The following values of the maximum zone-centre phonon frequency without LO shift and minimum optical phonon frequency refer to 13 crystals of space group P-3m1 and were obtained from PBEsol calculations performed with VASP. The column giving the mean atomic mass follows from the formula and therefore carries no computational uncertainty.

| crystal | max. phonon at Γ, no LO shift (cm⁻¹) | mean atomic mass (u) | min. optical phonon at Γ (cm⁻¹) |
|---|---|---|---|
| SiC | 939 | 20 | 153.47 |
| K3NaCr2O8 | 986 | 27 | 17.69 |
| Al2Cu | 347 | 39 | 161.60 |
| MgCd2O3 | 496 | 50 | 94.24 |
| Nb2CN | 728 | 53 | 171.62 |
| CsMo2BiO8 | 941 | 55 | 23.54 |
| Zr4Al2CN | 588 | 56 | 72.70 |
| TiNb3Al2Ru6 | 318 | 82 | 103.26 |
| FeNiTe2 | 229 | 92 | 96.14 |
| ZnNiTe2 | 180 | 95 | 86.71 |
| CoPdSn2 | 234 | 101 | 142.12 |
| Cu2Ir | 255 | 106 | 91.54 |
| Ta2Nb | 171 | 152 | 96.51 |

- A tendency can be seen for the mean atomic mass to be lower in those crystals whose maximum zone-centre phonon frequency without LO shift is higher.
- One departure from this pattern concerns CsMo2BiO8 and Al2Cu. The maximum zone-centre phonon frequency without LO shift of CsMo2BiO8 is higher (941 cm⁻¹ against 347 cm⁻¹), while its mean atomic mass is higher (55 u against 39 u).
- A further exception is Cu2Ir, whose maximum zone-centre phonon frequency without LO shift is higher than that of FeNiTe2 (255 cm⁻¹ against 229 cm⁻¹), yet whose mean atomic mass, at 106 u, is higher than the 92 u found for FeNiTe2.
- Averaged over the 3 crystals that contain oxygen, the maximum zone-centre phonon frequency without LO shift is 808 cm⁻¹. For the others it is 399 cm⁻¹.
- Of all entries, the maximum zone-centre phonon frequency without LO shift is highest for K3NaCr2O8 and lowest for Ta2Nb, the values being 986 cm⁻¹ and 171 cm⁻¹ respectively.